Calculated values of maximum atomic spin moment, work function and density of states near the Fermi level for 17 films with (001) faces follow. Method: PBEsol, program: unnamed code.

| crystal | crystal structure | film | max. spin moment of an atom (μB) | work function (eV) | DOS within 0.2 eV of the Fermi level (states/eV per atom) |
|---|---|---|---|---|---|
| NiPt3(001) | C2/c | 6.6 Å | 1.010 | 5.68 | 1.78 |
| Co3Rh(001) | – | 14 Å, Rh at the surface | 1.692 | 5.18 | 1.43 |
| HfVSe4(001) | P2_1/c | 8.9 Å | 1.371 | 5.12 | 0.46 |
| FeCo(001) | Imma | 15.9 Å | 2.816 | 5.01 | 0.78 |
| FeCo4Ni4(001) | I4/mmm | 5.2 Å | 3.012 | 4.92 | 1.46 |
| ZnAlCo4Cu2(001) | – | 8 Å, Zn at the surface | 1.550 | 4.88 | 0.96 |
| MnSe2(001) | – | 9 Å, Se at the surface | 2.974 | 4.76 | 0.62 |
| Ni2Pt(001) | – | 12 Å, Ni at the surface | 0.819 | 4.66 | 1.65 |
| MnFeNi2(001) | – | 9 Å, Mn at the surface | 3.220 | 4.63 | 1.07 |
| Mn3Te2Se4(001) | – | 9 Å, Te at the surface | 3.384 | 4.59 | 0.65 |
| Mn4Fe9Co2(001) | – | 13 Å, Co at the surface | 2.669 | 4.43 | 1.20 |
| MnSi(001) | P2_13 | 8.9 Å | 2.553 | 4.34 | 0.57 |
| Ti2Co(001) | – | 10 Å, Ti at the surface | 0.000 | 4.24 | 1.39 |
| HfVO4(001) | P2_1/c | 10.2 Å | 1.130 | 4.23 | 0.39 |
| AlIn2Fe4(001) | – | 10 Å, In at the surface | 2.312 | 3.99 | 0.74 |
| Fe(001) | bcc | 4.2 Å | 2.854 | 3.94 | 1.20 |
| Sr2CrO4(001) | I4/mmm | 12.5 Å | 1.478 | 2.52 | 0.40 |

The maximum atomic spin moment ranges from 0.000 μB for Ti2Co(001) to 3.384 μB for Mn3Te2Se4(001). Density of states near the Fermi level and maximum atomic spin moment look unrelated across these entries. Mean maximum atomic spin moment: 2.960 μB for the 5 entries that contain manganese, 1.670 μB for the rest.